Crystals of space group C2/m that contain nitrogen: calculated Debye temperature and density

For 12 crystals of space group C2/m that contain nitrogen, the Debye temperature and density listed here were calculated with PBE, using the unnamed plane-wave code. Only the mean atomic mass was not calculated, since it follows directly from the formula.

```
crystal	elastic Debye temperature (K)	density (g/cm³)	mean atomic mass (u)
YAl5N6	885.22	4.4	25.65
Sc4AlN5	879.35	4.2	27.68
Ti6AlN7	929.70	5.2	29.45
YSc4AlN6	792.04	4.5	31.65
Sc4GaN5	766.48	4.7	31.96
YSc5N6	805.11	4.6	33.14
CaMg2AsN	359.62	2.7	35.52
Sc4InN5	729.07	5.1	36.47
AlGa6N7	723.57	6.8	38.81
Nb3CN2	656.13	8.0	53.12
AlIn6N7	504.82	7.8	58.14
ZrHfN2	550.01	10.3	74.43
```

At the top of the range in Debye temperature stands Ti6AlN7 with 929.70 K, while CaMg2AsN, with 359.62 K, sits at the bottom. Where the Debye temperature is higher, the mean atomic mass is usually lower.

For Nb3CN2, the Debye temperature of 656.13 K exceeds the 359.62 K of CaMg2AsN, yet its mean atomic mass is higher, 53.12 u against 35.52 u, contrary to the trend. Averaged over the 3 crystals that contain yttrium, the Debye temperature comes to 827.46 K, while the others average 677.64 K. Down the series Sc4AlN5 879.35 K, Sc4GaN5 766.48 K, Sc4InN5 729.07 K, the Debye temperature falls at each step.